**Table of minimum direct gaps for crystals of space group C2/m**

Calculated values of the minimum direct gaps follow for 7 crystals of space group C2/m. The method is r2SCAN+D4, and the program is the unnamed code. Before these calculations, the structures were relaxed with PBE+D3(BJ). Unlike the other columns, the mean atomic mass is fixed by the chemical formula.

```
crystal    mean atomic mass (u)  minimum direct gap (eV)
As2Se3                    77.35                      0.8
CaMgCl4                   34.36                      5.8
Sb2S3                     67.94                      1.1
Sb2Se3                    96.09                      0.4
Bi2Sb4Te9                136.89                      0.2
Bi4Te3S3                 131.49                      0.4
MgZnCl4                   38.58                      5.2
```

The minimum direct gap ranges from 0.2 eV for Bi2Sb4Te9 to 5.8 eV for CaMgCl4. Crystals with a higher mean atomic mass mostly have a smaller minimum direct gap.